Young's modulus and elastic constant C13 across crystals of space group R3

This covers 12 crystals of space group R3. For each one the table gives Young's modulus and elastic constant C13, calculated with MACE-MPA-0 in MACE.

| crystal | Young's modulus (GPa) | C13 (GPa) |
|---|---|---|
| AlFeBi2O6 | 125.77 | 38.2 |
| GaFeBi2O6 | 114.17 | 38.2 |
| InFeBi2O6 | 99.23 | 47.5 |
| ScAlGaInS6 | 75.26 | 54.1 |
| Li4TaNb2BiO12 | 156.15 | 58.6 |
| Mg2CdHg3O6 | 51.03 | 67.1 |
| VCr3Si4 | 232.57 | 118.2 |
| FeNi2AsO6 | 236.72 | 139.5 |
| Ni3PdSi4 | 140.41 | 145.6 |
| Ti3AlO6 | 161.22 | 162.6 |
| Ti3VO6 | 157.64 | 173.0 |
| Co3IrSi4 | 300.16 | 176.5 |

The mean elastic constant C13 is 45.6 GPa for the 4 crystals that contain bismuth. For all others it is 129.6 GPa. If you sort by elastic constant C13, the Young's modulus mostly rises along with it. A higher elastic constant C13 tends to mean a higher Young's modulus. The trend breaks for Mg2CdHg3O6 and AlFeBi2O6. Their elastic constants C13 are 67.1 GPa and 38.2 GPa, their Young's moduli 51.03 GPa and 125.77 GPa. So Mg2CdHg3O6 has the higher elastic constant C13 but a lower Young's modulus. Ti3VO6 and FeNi2AsO6 are another exception. Ti3VO6 has the higher elastic constant C13, 173.0 GPa against 139.5 GPa. Still, its Young's modulus is lower, 157.64 GPa against 236.72 GPa.